## Crystals that contain lead: density, minimum direct gap and mean nearest-neighbour distance

For 9 crystals that contain lead, the table gives density, minimum direct gap and mean nearest-neighbour distance as calculated with PBE in CP2K. Mean atomic masses are taken from the formula and are not results of the calculations.

```
crystal	density (g/cm³)	minimum direct gap (eV)	mean atomic mass (u)	mean nearest-neighbour distance (Å)
NbAlPb2O6 (Pmm2)	8.24	1.8	63.0	2.0479
HfSnPb2O6 (R3m)	9.28	2.9	80.8	2.1360
HfSnPb2O6 (I4/m)	9.45	2.4	80.8	2.2037
CsInPb2F6 (R3)	5.59	3.6	77.6	2.5070
PbCl2 (Pnma)	5.45	3.9	92.7	2.8792
Pb2TeS (Pm)	7.20	0.6	143.5	2.9079
CdPb3Se4 (C2/m)	7.61	0.8	131.2	2.9796
CdPb3Se4 (R-3m)	7.63	0.4	131.2	3.0321
CdSnPb4Te6 (P-3m1)	7.41	0.5	152.1	3.2178
```

A tendency is clear: where the minimum direct gap is larger, the mean atomic mass is mostly lower. Compare PbCl2 with NbAlPb2O6: PbCl2 has the larger minimum direct gap, 3.9 eV against 1.8 eV, and still its mean atomic mass (92.7 u) is higher than that of NbAlPb2O6 (63.0 u). On average, the minimum direct gap is 0.6 eV for the 3 crystals that contain cadmium and 2.5 eV for the others. PbCl2 shows the largest minimum direct gap here (3.9 eV), CdPb3Se4 (R-3m) the smallest (0.4 eV).

These calculations say nothing about whether each crystal can be made, and a few exist only on paper.